## Computed gap between filled and empty levels and defect formation energy of point defects in crystals that contain titanium

We report gap between filled and empty levels and defect formation energy of 15 point defects in crystals that contain titanium, all computed with PBE using Quantum ESPRESSO.

| crystal | crystal structure | defect | gap between filled and empty levels (eV) | defect formation energy (eV) |
|---|---|---|---|---|
| HfTiO4 | Pmn2_1 | Ti vacancy, cell of 23 atoms | 0.7 | 15.3 |
| ZrTi2Pb3O9 | Pmm2 | Ti vacancy, cell of 29 atoms | 0.6 | 12.4 |
| ZrHfTi2O8 | Pm | O vacancy (site 1 of 8), cell of 23 atoms | 0.6 | 6.2 |
| TiTaGaO6 | P4_2nm | Ga-on-Ti antisite, cell of 36 atoms | 0.0 | 5.5 |
| ZrTiPb2O6 | P4mm | O vacancy (next to 1 Ti), cell of 29 atoms | 0.7 | 4.6 |
| TiSnPb2O6 | Pmm2 | O vacancy (site 1 of 5), cell of 29 atoms | 0.3 | 4.4 |
| TiWBi2O8 | C2 | O vacancy (site 3 of 4), cell of 23 atoms | 0.9 | 4.1 |
| Ti3MnO8 | P6_3mc | O vacancy (site 2 of 4), cell of 23 atoms | 0.0 | 3.1 |
| ZrHf2TiO8 | P-42m | Ti-on-Hf antisite, cell of 24 atoms | 2.7 | 2.1 |
| BaSrTi2O6 | Amm2 | O interstitial, cell of 31 atoms | 2.0 | 1.7 |
| TiSiO4 | Cmmm | Si-on-Ti antisite, −2% biaxial strain in the (001) plane, cell of 24 atoms | 1.3 | 1.4 |
| TiPtSi | half-Heusler | Li interstitial, cell of 25 atoms | 0.0 | 0.3 |
| Sr2HfTiO6 | I4/m | Hf-on-Ti antisite, cell of 40 atoms | 2.8 | -1.0 |
| Ti2MnNiO6 | R3 | Mn-on-Ni antisite, cell of 40 atoms | 0.4 | -1.8 |
| TiSn3S8 | R-3m | Ti interstitial, cell of 25 atoms | 0.0 | -2.4 |

The mean gap between filled and empty levels is 1.7 eV for the 4 crystals that contain hafnium and 0.6 eV for all others. The defect formation energy appears unrelated to the gap between filled and empty levels within this set.